Fermi velocity and lattice parameter a for crystals of space group I4/mmm

The Fermi velocity and lattice parameter a of 6 crystals of space group I4/mmm were calculated with LDA in Quantum ESPRESSO and are listed below.

```
crystal,mean Fermi velocity (×10⁵ m/s),a (Å)
Ni,3.199,2.87
TiGe3,4.660,3.77
ScCu2,5.091,3.21
ScAg2,5.260,3.46
ScAu2,5.810,3.47
Pt2Si,10.633,3.90
```

Range of the Fermi velocity: from 3.199 ×10⁵ m/s for Ni to 10.633 ×10⁵ m/s for Pt2Si. The Fermi velocity tends to be higher where the lattice parameter a is larger. Counterexample: TiGe3 and ScAg2. Lattice parameter a: 3.77 Å and 3.46 Å. Fermi velocity: 4.660 ×10⁵ m/s and 5.260 ×10⁵ m/s. So TiGe3 has the larger lattice parameter a and yet the lower Fermi velocity.